# Crystals of space group P2_1/c: minimum direct gap and volume per atom

The values in this table are calculated minimum direct gap and volume per atom for 8 crystals of space group P2_1/c, obtained with optB88-vdW as implemented in CP2K 2026.2.

| crystal | minimum direct gap (eV) | volume per atom (Å³) |
|---|---|---|
| PtI2 | 0.9 | 33.43 |
| RbAuCl4 | 1.0 | 29.18 |
| AsCl5 | 1.1 | 28.19 |
| KAuCl4 | 1.1 | 27.41 |
| OsSbS | 1.1 | 19.37 |
| TiO2 | 2.3 | 9.80 |
| LiH2NO3 | 2.9 | 10.15 |
| HfO2 | 4.2 | 11.38 |

HfO2 has the largest minimum direct gap, 4.2 eV, while PtI2 has the smallest, 0.9 eV. Where the minimum direct gap is larger, the volume per atom is mostly smaller. HfO2 departs from this pattern relative to TiO2. Its minimum direct gap is larger, 4.2 eV against 2.3 eV, while its volume per atom is larger, 11.38 Å³ against 9.80 Å³. Averaged over the 3 crystals that contain oxygen, the minimum direct gap is 3.1 eV. For the rest it is 1.0 eV.